Fermi velocity and density of states near the Fermi level of crystals of two elements

Calculated values of the Fermi velocity and density of states near the Fermi level are reported for 10 crystals of two elements. All calculations were performed with VASP at the TPSS level.

\begin{tabular}{lrrr}
\hline
crystal & structure & mean Fermi velocity (×10⁵ m/s) & DOS within 0.2 eV of the Fermi level (states/eV per atom) \\
\hline
PtRu & R-3m & 4.337 & 1.42 \\
NbRu3 & Cu3Au type & 4.860 & 1.12 \\
AuPd & CsCl type & 4.305 & 0.76 \\
CrB2 & P6/mmm & 3.113 & 0.67 \\
TiP & rock salt & 5.133 & 0.65 \\
BiSb & zinc blende & 5.222 & 0.48 \\
TiN & rock salt & 7.068 & 0.42 \\
TaPd3 & I4/mmm & 5.319 & 0.36 \\
CoSi2 & fluorite & 7.578 & 0.34 \\
ZnAg & P4/mmm & 14.337 & 0.24 \\
\hline
\end{tabular}

A broad inverse correlation between Fermi velocity and density of states near the Fermi level is observed, with a higher Fermi velocity mostly going together with a lower density of states near the Fermi level. One counterexample is found in PtRu, whose Fermi velocity is higher than that of CrB2 (4.337 ×10⁵ m/s against 3.113 ×10⁵ m/s) while its density of states near the Fermi level is higher (1.42 states/eV per atom against 0.67 states/eV per atom). PtRu and AuPd have nearly the same Fermi velocity (4.337 ×10⁵ m/s and 4.305 ×10⁵ m/s) but clearly different densities of states near the Fermi level (1.42 states/eV per atom and 0.76 states/eV per atom).